The lattice parameter a and density given below for 7 crystals of space group C2/c that contain antimony come from calculations with PET-OMat-S in UPET 0.3.1.

| crystal | a (Å) | density (g/cm³) |
|---|---|---|
| FeSbO2F2 | 11.979 | 4.922 |
| AgSbS2 | 13.006 | 4.968 |
| Li3Ni2SbO6 | 10.024 | 4.992 |
| SbO2 | 12.198 | 6.328 |
| BiSbO4 | 12.140 | 7.911 |
| AuSn2Sb2 | 12.188 | 8.575 |
| In2AuSb2 | 11.976 | 8.628 |

- AgSbS2 stands out with the largest lattice parameter a, 13.006 Å, whereas the smallest value, 10.024 Å, is found for Li3Ni2SbO6.
- Sorting the crystals by density gives no clear ordering of the lattice parameter a.
- A similar density, 4.968 g/cm³ for AgSbS2 and 4.992 g/cm³ for Li3Ni2SbO6, does not mean a similar lattice parameter a here: the values are 13.006 Å and 10.024 Å.